### Table of band gaps for crystals that contain tin

The band gaps of 11 crystals that contain tin are listed below. They were computed with GPAW, using PBE+D3. These calculations start from structures relaxed with PBEsol. The mean atomic mass is not a result of the calculations. It follows from the formula.

| crystal | band gap (eV) | mean atomic mass (u) |
|---|---|---|
| ZnSnN2 (R3m) | 0.000 | 53.03 |
| Cu3Ag3Sn2 (Pm) | 0.000 | 93.96 |
| Li4Ge3SnN4O4 (P1) | 2.856 | 30.27 |
| SnPbNCl (R3m) | 0.000 | 93.84 |
| SnC (P6_3mc) | 0.851 | 65.36 |
| SnSe2 (I4/m) | 0.000 | 92.22 |
| SnO2 (I4_1/amd) | 1.381 | 50.24 |
| LiSnNO (Pca2_1) | 1.619 | 38.91 |
| SnSiO4 (C2) | 3.035 | 35.13 |
| SnO2 (I4/m) | 1.852 | 50.24 |
| SnO2 (P3_121) | 1.801 | 50.24 |

The 6 crystals that contain oxygen have a mean band gap of 2.091 eV. For the others, the mean is 0.170 eV. Most crystals with a higher mean atomic mass have a smaller band gap. The rule is not strict. SnO2 (I4/m) and LiSnNO go against this tendency. The mean atomic mass of SnO2 (I4/m) is higher, 50.24 u against 38.91 u. Yet its band gap is larger, 1.852 eV against 1.619 eV.